Computed elastic constant C44, density of states near the Fermi level and mean nearest-neighbour distance for crystals of space group P4mm

For this numerical experiment the elastic constant C44, density of states near the Fermi level and mean nearest-neighbour distance of 15 crystals of space group P4mm were calculated with PBEsol, using GPAW, and the results are collected in the following table. Unlike the other columns, the mean atomic mass was not calculated but derived from the formula of each crystal.

```
crystal,C44 (GPa),DOS within 0.2 eV of the Fermi level (states/eV per atom),mean nearest-neighbour distance (Å),mean atomic mass (u)
TiTaAlW,92.4,0.575,2.741,109.91
TiNbAlW,83.7,0.565,2.737,87.90
TiAlWMo,118.0,0.569,2.702,88.66
TiWGe2,84.5,0.508,2.671,94.24
TaWSi2Ge2,190.1,0.242,2.663,94.37
TiWSi2Ge2,174.6,0.335,2.661,72.19
TiMoGe2,77.0,0.476,2.660,72.27
TiTaGe2,67.1,0.579,2.649,93.52
NbWSi3Ge,196.1,0.244,2.637,72.27
WMoSi2Ge2,182.0,0.150,2.623,80.20
NbAlCoRu,76.4,0.716,2.587,69.97
VWSi3Ge,198.2,0.316,2.549,65.28
Al4CoRh2Ru,127.8,0.305,2.534,59.22
MnCr3AlGa,121.5,0.692,2.424,51.27
TiCr2WC2,142.0,0.606,1.981,59.95
```

The elastic constant C44 of VWSi3Ge, 198.2 GPa, is the highest in the set, whereas that of TiTaGe2, 67.1 GPa, is the lowest. Crystals with a higher elastic constant C44 tend to have a lower density of states near the Fermi level, although the trend is not strict. An exception to the trend appears when TiCr2WC2 is compared with TiMoGe2. The elastic constant C44 of TiCr2WC2, 142.0 GPa, is higher than that of TiMoGe2, 77.0 GPa, and still its density of states near the Fermi level is higher, 0.606 states/eV per atom against 0.476 states/eV per atom. Another exception is found when MnCr3AlGa is compared with TiNbAlW. With 121.5 GPa against 83.7 GPa, MnCr3AlGa has the higher elastic constant C44 of the two, yet its density of states near the Fermi level is higher, namely 0.692 states/eV per atom as opposed to 0.565 states/eV per atom for TiNbAlW. The 5 crystals that contain silicon have a mean elastic constant C44 of 188.2 GPa, while the remaining crystals average 99.0 GPa.